With PET-OMat-S in UPET 0.3.1, we calculate the longitudinal speed of sound, elastic constant C33 and transverse speed of sound of 14 crystals of space group P3m1 and list them below.

\begin{tabular}{lrrr}
\hline
crystal & longitudinal speed of sound (km/s) & C33 (GPa) & transverse speed of sound (km/s) \\
\hline
MgHgTeSe & 3.15 & 60 & 1.57 \\
TaRuCN & 5.08 & 522 & 2.01 \\
MnCrBiP & 3.62 & 133 & 2.03 \\
In3CoCu & 4.02 & 177 & 2.15 \\
MgZnSe2 & 4.30 & 89 & 2.20 \\
AlTlAsP & 4.11 & 114 & 2.24 \\
Ni2AgIr3 & 4.63 & 339 & 2.33 \\
V2CoNi2Si4 & 6.44 & 202 & 3.02 \\
Si5Ge5Sn2 & 5.25 & 132 & 3.15 \\
Ti2TaSiC4 & 6.81 & 225 & 3.39 \\
TiAl3Co & 6.76 & 219 & 3.67 \\
Al2BAs2P & 6.59 & 192 & 3.81 \\
W3Mo5N8 & 7.39 & 731 & 4.21 \\
Si4GeC5 & 10.72 & 503 & 6.81 \\
\hline
\end{tabular}

Where the elastic constant C33 is higher, the longitudinal speed of sound tends to be higher too. Compare TaRuCN and TiAl3Co. The elastic constant C33 of TaRuCN is higher, 522 GPa against 219 GPa, but its longitudinal speed of sound is lower: 5.08 km/s against 6.76 km/s.

Likewise, Ni2AgIr3 has a higher elastic constant C33 than Al2BAs2P (339 GPa against 192 GPa), and still its longitudinal speed of sound of 4.63 km/s is lower than the 6.59 km/s we compute for Al2BAs2P. Splitting the table, we find a mean elastic constant C33 of 417 GPa among the 3 crystals that contain carbon and 217 GPa among the remaining ones. The elastic constant C33 is highest for W3Mo5N8 and lowest for MgHgTeSe: 731 GPa against 60 GPa.